This table contains calculated values of the elastic constant C11 and Debye temperature for 16 crystals that contain mercury. The calculations were made with PET-MAD-S 1.6 in UPET. The mean atomic mass is not a calculated result but follows from the formula.

```
crystal             mean atomic mass (u)  C11 (GPa)  elastic Debye temperature (K)
Hg5Se4S (R3m)                      135.1       69.2                            139
BeHgS2 (P3m1)                       68.4       93.0                            278
Zn4HgS5 (I-4m2)                     62.2      116.5                            288
HgZnTe2 (P6_3mc)                   130.3       64.9                            171
ZnHgSeS (P3m1)                      94.3       82.7                            205
Zn3Hg2SeS4 (R3m)                    80.5       88.5                            229
ZnHg4Se5 (R3m)                     126.3       69.8                            157
LaAlHg2 (Heusler)                  141.8       84.5                            111
Hg4Te3Se (I-42m)                   158.0       47.8                            128
Li2HgPbTe4 (I-42m)                 116.5       33.3                            126
Cd2HgTe2S (P3m1)                   118.8       64.0                            156
ZnHg4S5 (R3m)                      102.8       77.7                            172
Cu2HgSnSe4 (I-4)                    95.3       71.1                            200
MgHg5Se3S3 (P3m1)                  113.4       69.8                            159
BeHgSn2As4 (I-4)                    93.3       86.9                            256
Hg4SeS3 (P-43m)                    122.2       59.9                            144
```

The highest elastic constant C11 in the table is found for Zn4HgS5 (116.5 GPa), the lowest for Li2HgPbTe4 (33.3 GPa). Crystals with a higher elastic constant C11 tend to have a higher Debye temperature as well.

LaAlHg2 does not follow this tendency. Compared with HgZnTe2, it has the higher elastic constant C11 (84.5 GPa against 64.9 GPa), but the lower Debye temperature (111 K against 171 K). For the 4 crystals that contain tellurium, the elastic constant C11 averages 52.5 GPa. The remaining crystals average 80.8 GPa.